### Calculated formation energy and volume per atom for crystals that contain nitrogen

Below are formation energy and volume per atom of 17 crystals that contain nitrogen. They come from LDA calculations run in GPAW.

| crystal | structure | formation energy (eV/atom) | volume per atom (Å³) |
|---|---|---|---|
| CrN | P6_3/mmc | −0.947 | 7.642 |
| Si3N4 | Fd-3m | −1.340 | 8.194 |
| AlN | NiAs type | −1.428 | 8.285 |
| B2PN | Cm | −0.470 | 8.431 |
| TiAlCN | P4/mmm | −1.068 | 9.082 |
| TaNbN2 | P2/m | −1.380 | 10.236 |
| VN | zinc blende | −1.153 | 10.260 |
| Cu2NF | P-4m2 | −0.279 | 10.955 |
| B3PN2 | P-6m2 | −0.166 | 11.005 |
| Zr2HfN3 | I4/mmm | −2.190 | 11.364 |
| YTaN2 | P6_3/mmc | −1.883 | 11.523 |
| InN | rock salt | −0.011 | 12.148 |
| In3BN4 | P3m1 | −0.030 | 12.686 |
| Nb2N | P-31m | −1.251 | 12.849 |
| LuYN2 | P4/mmm | −2.106 | 13.289 |
| Hf3Ge3N8 | P-6 | −0.941 | 14.267 |
| Al2InAs2N | I-4m2 | −0.427 | 18.486 |

No clear pattern links the volume per atom to the formation energy in this set. The formation energy ranges from −2.190 eV/atom for Zr2HfN3 to −0.011 eV/atom for InN.